## Maximum atomic spin moment and gap between filled and empty levels computed for point defects in crystals that contain phosphorus

Values of maximum atomic spin moment and gap between filled and empty levels for 10 point defects in crystals that contain phosphorus follow. They were calculated with r2SCAN+D3(BJ)-ATM in the unnamed code. The structures used here were relaxed with r2SCAN in advance.

```
crystal,crystal structure,defect,max. spin moment of an atom (μB),gap between filled and empty levels (eV)
AlInAsP,R3m,"As vacancy (next to 3 Al and 1 In), cell of 31 atoms",0.1,0.00
GaInAsP,Pmm2,"As vacancy, cell of 31 atoms",0.1,0.00
Li2PNO2,Cmc2_1,"N vacancy, cell of 47 atoms",0.1,1.14
Al4GaP5,Imm2,"P vacancy (next to 3 Al and 1 Ga), cell of 29 atoms",0.1,0.17
Al4CdP4Se,R3m,"Al vacancy (site 4 of 4), cell of 39 atoms",0.2,0.00
AlIn5Sb2P4,P3m1,"S-doped, cell of 36 atoms",0.2,0.00
HgP4,P2_1/c,"P-on-Hg antisite, cell of 40 atoms",0.2,0.29
MgSiP2,I-42d,"Ge-doped, cell of 40 atoms",0.3,0.70
AlGa3P2N2,Cm,"Al vacancy, cell of 31 atoms",0.3,0.26
SrRuP2O8,C2/m,"Si-doped, cell of 36 atoms",1.4,0.00
```

The 3 crystals that contain indium have a mean gap between filled and empty levels of 0.00 eV, the others one of 0.37 eV. Across the table, maximum atomic spin moment and gap between filled and empty levels vary without a clear relation.